# Computed values for crystals of space group Imm2: minimum direct gaps

The table lists the minimum direct gaps of 8 crystals of space group Imm2, calculated with LDA in FLEUR. The geometry of each crystal was taken from a previous relaxation with PBEsol. Unlike the other columns, the mean atomic mass comes from the formula alone and was not calculated.

| crystal | minimum direct gap (eV) | mean atomic mass (u) |
|---|---|---|
| AlIn2As2P | 0.37 | 73 |
| YSc2In2N5 | 0.91 | 48 |
| Zn3Te2Se | 0.90 | 88 |
| Cd3TeSeS | 0.30 | 96 |
| Zn3TeSeS | 0.94 | 72 |
| Cd3Te2Se | 0.32 | 112 |
| MgZn2O3 | 1.44 | 34 |
| Al2BP3 | 0.98 | 26 |

Crystals with a larger minimum direct gap tend to have a lower mean atomic mass, though not without exception. An exception can be seen in Zn3Te2Se and AlIn2As2P. With a minimum direct gap of 0.90 eV against 0.37 eV, Zn3Te2Se has the larger minimum direct gap, and still its mean atomic mass is higher: 88 u against 73 u for AlIn2As2P. Among the crystals, 3 contain zinc. Their mean minimum direct gap is 1.09 eV, while the other crystals have a mean of 0.58 eV. Of the crystals in the table, MgZn2O3 has the largest minimum direct gap (1.44 eV) and Cd3TeSeS has the smallest minimum direct gap (0.30 eV). Compare YSc2In2N5 and Zn3Te2Se. With a minimum direct gap of 0.91 eV and 0.90 eV, they are almost alike in this respect, yet the mean atomic mass is 48 u for YSc2In2N5 and 88 u for Zn3Te2Se.